# Sodium interstitials, with calculated defect formation energy and maximum shift of a host atom

Listed below are 6 sodium interstitials with their defect formation energy and maximum shift of a host atom, as calculated with PBE in VASP 6.6.1.

<table>
<tr><th>crystal</th><th>crystal structure</th><th>defect</th><th>defect formation energy (eV)</th><th>max. shift of a host atom (Å)</th></tr>
<tr><td>Na5CoSO2</td><td>P4/mmm</td><td>Na interstitial, cell of 37 atoms</td><td>0.908</td><td>0.15</td></tr>
<tr><td>NaLiTaNbO6</td><td>C2</td><td>Na interstitial, cell of 31 atoms</td><td>0.485</td><td>0.19</td></tr>
<tr><td>NaAlSi</td><td>Cmme</td><td>Na interstitial, −1% biaxial strain in the (110) plane, cell of 25 atoms</td><td>1.207</td><td>0.41</td></tr>
<tr><td>Na3I2Cl</td><td>P-3m1</td><td>Na interstitial, cell of 25 atoms</td><td>1.897</td><td>0.46</td></tr>
<tr><td>NaBr</td><td>R-3m</td><td>Na interstitial, +1.5% biaxial strain in the (111) plane, cell of 33 atoms</td><td>5.190</td><td>0.52</td></tr>
<tr><td>Cs2NaYF6</td><td>Fm-3m</td><td>Na interstitial, cell of 31 atoms</td><td>3.078</td><td>0.71</td></tr>
</table>

The defect formation energy ranged from 0.485 eV for the Na interstitial in NaLiTaNbO6 to 5.190 eV for the Na interstitial in NaBr. A higher defect formation energy mostly went together with a larger maximum shift of a host atom. Compared with the Na interstitial in NaLiTaNbO6, the Na interstitial in Na5CoSO2 had a higher defect formation energy, 0.908 eV against 0.485 eV, but a smaller maximum shift of a host atom, 0.15 Å against 0.19 Å, contrary to the tendency. The energies listed were for neutral defects, where atoms were exchanged with the pure elements.